### Crystals that contain sulfur: formation energies

Calculations with RPA@r2SCAN in VASP provided the formation energies of 17 crystals that contain sulfur, which are summarized in the table below. Before these calculations, all structures were relaxed with r2SCAN+D3(BJ). Only the mean atomic mass is not a calculated quantity here. It is fixed by the formula.

\begin{tabular}{lrrr}
\hline
crystal & structure & mean atomic mass (u) & formation energy (eV/atom) \\
\hline
Si2Te3S & Cm & 78.5 & -0.244 \\
GeS2 & P3\_121 & 45.6 & -0.422 \\
ReWSe2S2 & P3m1 & 98.7 & -0.519 \\
CSO & R3m & 20.0 & -0.599 \\
Si2TeS3 & Cm & 46.7 & -0.642 \\
In2SeS & Cm & 85.2 & -0.667 \\
Ga2SeS & Cm & 62.6 & -0.707 \\
SiS2 & Ibam & 30.7 & -0.869 \\
SO2 & Aea2 & 21.4 & -1.118 \\
NbS2 & CdI2 type & 52.3 & -1.193 \\
TaS2 & R-3m & 81.7 & -1.211 \\
TaS2 & R3m & 81.7 & -1.248 \\
TiS2 & P6\_3/mmc & 37.3 & -1.337 \\
BeS & wurtzite & 20.5 & -1.392 \\
BeS & zinc blende & 20.5 & -1.397 \\
HfS2 & R-3m & 80.9 & -1.826 \\
HfS2 & CdI2 type & 80.9 & -1.835 \\
\hline
\end{tabular}

- Comparing the mean atomic mass with the formation energy across the table reveals no consistent pattern.
- At the upper end of the formation energy column stands Si2Te3S with -0.244 eV/atom. At the lower end stands HfS2 (CdI2 type) with -1.835 eV/atom.
- Averaged over the 3 crystals that contain silicon, the formation energy is -0.585 eV/atom. For the remaining crystals the average is -1.105 eV/atom.